### The minimum direct gap and minimum optical phonon frequency of crystals that contain germanium

Calculations with PBEsol in Quantum ESPRESSO give the minimum direct gap and minimum optical phonon frequency of the 9 crystals that contain germanium listed in the table below. Unlike the other columns, the mean atomic mass is not calculated but follows from the formula alone.

```
crystal     structure  minimum direct gap (eV)  min. optical phonon at Γ (cm⁻¹)  mean atomic mass (u)
Si2Ge            C2/m                      1.0                             98.3                  42.9
Si2GeN4          Imma                      1.8                            173.1                  26.4
SiGeN2O            Cc                      3.8                            164.0                  28.9
Li2HgGeO4      C222_1                      1.5                             22.1                  43.9
Ge2N2O           Imm2                      3.1                            180.4                  37.9
Hf2GeN4           R3m                      0.7                            -73.8                  69.4
Ti2Pt2SiGe      P-4m2                      0.9                            113.1                  97.8
CaGeN2           R-3m                      1.7                            125.7                  35.2
ZrTiGe2O6       Fm-3m                      1.7                           -258.2                  38.0
```

The minimum optical phonon frequency tends to follow the minimum direct gap. Crystals whose minimum direct gap is larger mostly show a higher minimum optical phonon frequency, though not in every case. One departure from the rule is found in ZrTiGe2O6, whose minimum direct gap of 1.7 eV is larger than the 0.9 eV of Ti2Pt2SiGe, while its minimum optical phonon frequency of -258.2 cm⁻¹ is lower than the 113.1 cm⁻¹ of Ti2Pt2SiGe. Negative values among the phonon frequencies above are the customary way of writing imaginary frequencies. When one appears, we conclude that the structure is not stable in this form.